## Band gaps across a set of crystals that contain barium

Calculations with G0W0@r2SCAN in VASP provide the band gaps of the 10 crystals that contain barium gathered in the table below. It should be said that the structures were not relaxed in these calculations but had been relaxed beforehand with HSE06. The column of mean atomic masses is derived from the formulae and does not depend on the calculations.

```
crystal        structure  mean atomic mass (u)  band gap (eV)
CsBaI3              Cmcm                 130.2            6.0
Ba2BiSbO6            R-3                  70.1            3.1
Ba2HfTiO6         P4/mmm                  59.7            3.5
BaSr3O4            Pm-3m                  58.0            4.2
BaSrScBiO6            R3                  57.5            4.1
Ba4ZrHfTi2O12     I4/mmm                  55.3            3.5
Ba2ZrTiO6         P4/mmm                  51.0            3.4
BaMoO4            I4_1/a                  49.5            6.7
Ba2CaTi4PbO12       Fmm2                  45.3            4.0
BaCaTi2O6           Pmm2                  36.9            4.0
```

The largest band gap in the table belongs to BaMoO4 and the smallest to Ba2BiSbO6, the two values being 6.7 eV and 3.1 eV. As far as this set of crystals is concerned, the mean atomic mass gives no clear indication of the band gap. A mean band gap of 3.7 eV is found for the 5 crystals that contain titanium, and of 4.8 eV for the rest.

A calculation of this kind cannot decide whether a crystal can be made, and some of the crystals here exist only on paper.